# Results for crystals that contain aluminium: density, mean nearest-neighbour distance and formation energy

Listed below are 16 crystals that contain aluminium together with their density, mean nearest-neighbour distance and formation energy. These quantities were computed with optB88-vdW, and the calculations were run in VASP 6.6.1.

```
crystal      structure  density (g/cm³)  mean nearest-neighbour distance (Å)  formation energy (eV/atom)
Zr2AlSb3         P-4m2            6.908                               2.9288                     −0.5778
TiAl2Ag           P3m1            5.194                               2.8183                     −0.0468
Al3Cu       Cu3Au type            3.944                               2.7811                     −0.0411
Al3Rh       Cu3Au type            5.255                               2.7386                     −0.4805
Al2CuAg           P3m1            5.995                               2.6561                     −0.0158
Al2CuAgTe4       I-42m            5.170                               2.6357                     −0.3478
Al2InSb2As        P3m1            4.540                               2.6232                     −0.2323
Al2W5Mo          P-4m2           14.249                               2.5676                     −0.0928
CrAlMo            I4mm            6.849                               2.5658                     −0.1079
LiAl2Ni        Heusler            3.901                               2.5475                     −0.4948
AlGaSbAs    I2_12_12_1            4.579                               2.5423                     −0.3077
MnAlMo            I4mm            7.266                               2.5237                     −0.2317
Al4CoNi2Cu        Pmmm            5.918                               2.4939                     −0.5336
Al2InAsP2         P3m1            3.611                               2.4356                     −0.5000
YScAlN3           P3m1            4.890                               2.2247                     −1.7319
InAlN2              Cm            5.392                               1.9692                     −0.7795
```

No evident connection between the formation energy and the density can be discerned in these data. Of all the entries, Al2W5Mo shows the highest density (14.249 g/cm³), while Al2InAsP2 shows the lowest density (3.611 g/cm³).